Computed values of minimum direct gap and mean nearest-neighbour distance for films with (11-20) faces that contain phosphorus

I used the unnamed code with PBEsol to calculate the minimum direct gap and mean nearest-neighbour distance for 8 films with (11-20) faces that contain phosphorus. The table gives the values I obtained.

| crystal | crystal structure | film | minimum direct gap (eV) | mean nearest-neighbour distance (Å) |
|---|---|---|---|---|
| Cs4CdAsP(11-20) | R3m | 12.4 Å | 0.585 | 3.024 |
| K4ZnP2(11-20) | R-3m | 5.6 Å | 0.601 | 2.721 |
| In5Sb2P3(11-20) | R3m | 8.7 Å | 1.001 | 2.611 |
| AlInSbP(11-20) | R3m | 8.4 Å | 1.016 | 2.499 |
| Ga3SbAsP(11-20) | P3m1 | 8.1 Å | 1.206 | 2.423 |
| Ga3As2P(11-20) | P3m1 | 3.9 Å | 1.808 | 2.346 |
| AlGa4P5(11-20) | R3m | 3.9 Å | 2.022 | 2.285 |
| Al2GaInP4(11-20) | R3m | 3.9 Å | 2.093 | 2.319 |

As far as I can see, the mean nearest-neighbour distance tends to be smaller where the minimum direct gap is larger, with some exceptions. I noticed at least one case that does not fit. With 2.093 eV, the minimum direct gap of Al2GaInP4(11-20) is larger than the 2.022 eV of AlGa4P5(11-20), but the mean nearest-neighbour distance of Al2GaInP4(11-20) is larger, at 2.319 Å against 2.285 Å. At the top of the range for mean nearest-neighbour distance is Cs4CdAsP(11-20) with 3.024 Å, and at the bottom is AlGa4P5(11-20) with 2.285 Å.